The table below lists the defect formation energy, maximum shift of a host atom and outward shift of the neighbours of 10 germanium vacancies, all calculated with MACE-MPA-0 in MACE.

| crystal | crystal structure | defect | defect formation energy (eV) | max. shift of a host atom (Å) | mean outward shift of neighbours (Å) |
|---|---|---|---|---|---|
| Si3Ge3Sn | Imm2 | Ge vacancy (site 3 of 6), cell of 27 atoms | 2.432 | 0.790 | −0.224 |
| Ge5Sn | P3m1 | Ge vacancy (site 4 of 5), cell of 23 atoms | 1.789 | 0.498 | −0.296 |
| Si2Ge | P3m1 | Ge vacancy (next to 4 Ge), cell of 35 atoms | 1.783 | 0.414 | −0.367 |
| SiGe7 | Amm2 | Ge vacancy (site 4 of 5), cell of 31 atoms | 1.886 | 0.352 | −0.339 |
| SiGe5 | P6_3mc | Ge vacancy (site 2 of 5), cell of 35 atoms | 2.091 | 0.333 | −0.323 |
| Zr3Ag4Ge2 | P-62m | Ge vacancy, cell of 26 atoms | 2.509 | 0.325 | −0.099 |
| Si5Ge3 | Pmm2 | Ge vacancy (site 3 of 3), cell of 31 atoms | 2.584 | 0.301 | −0.272 |
| Si3Ge3N8 | R-3m | Ge vacancy (4-fold site), cell of 27 atoms | 5.500 | 0.120 | 0.094 |
| SiGeO4 | P-42_1m | Ge vacancy, cell of 23 atoms | 10.452 | 0.118 | 0.080 |
| Nb3Ge | Pm-3n | Ge vacancy, cell of 31 atoms | 4.031 | 0.039 | 0.024 |

In most cases, the crystals with a higher defect formation energy show a smaller maximum shift of a host atom. Exceptions exist. For the Ge vacancy in Si3Ge3Sn, the defect formation energy is 2.432 eV and the maximum shift of a host atom 0.790 Å, for the Ge vacancy in Si2Ge they are 1.783 eV and 0.414 Å, so the defect formation energy of the Ge vacancy in Si3Ge3Sn is higher while its maximum shift of a host atom is larger. The largest maximum shift of a host atom in the table belongs to the Ge vacancy in Si3Ge3Sn (0.790 Å). The smallest maximum shift of a host atom belongs to the Ge vacancy in Nb3Ge (0.039 Å).

Every defect is neutral. The energies count atoms as exchanged with the pure elements.